Calculated effective electron mass, Poisson's ratio, estimated Vickers hardness and Debye temperature of crystals that contain nitrogen

For 10 crystals that contain nitrogen, the effective electron mass, Poisson's ratio, estimated Vickers hardness and Debye temperature were calculated with PBEsol, using the unnamed code. The results are collected in the following table.

```
crystal     structure  electron mass (mₑ)  Poisson's ratio  estimated Vickers hardness (GPa)  elastic Debye temperature (K)
Ga6P5N           P31m                 0.1            0.251                               8.6                         448.76
SiGe4SnN8          Pm                 0.3            0.289                              10.4                         519.62
Ga2InN3         I-4m2                 0.1            0.290                              12.4                         506.69
Ga3AlN4          P3m1                 0.2            0.260                              16.5                         664.92
Ge2SiN4            Cc                 0.3            0.277                              17.1                         710.11
Al5GaN6          P3m1                 0.3            0.255                              17.6                         837.77
Si3Ge3N8           C2                 0.4            0.274                              18.3                         769.74
Al4GaB7N12       P3m1                 0.4            0.241                              25.4                        1117.15
B6P5N            P31m                 0.3            0.145                              26.7                        1131.36
SiGe5N8          R-3m                 0.4            0.206                              27.0                         830.46
```

The highest Poisson's ratio in the table was that of Ga2InN3, 0.290, and the lowest was that of B6P5N, 0.145. In most cases, a crystal with a higher Debye temperature than another had a lower Poisson's ratio. An exception was found in Ge2SiN4 and Ga6P5N. Although the Debye temperature was higher for Ge2SiN4 (710.11 K) than for Ga6P5N (448.76 K), the Poisson's ratio of Ge2SiN4 was higher: 0.277 against 0.251. For Al4GaB7N12 and B6P5N, the Debye temperature was almost the same (1117.15 K and 1131.36 K), while the Poisson's ratio was not (0.241 and 0.145).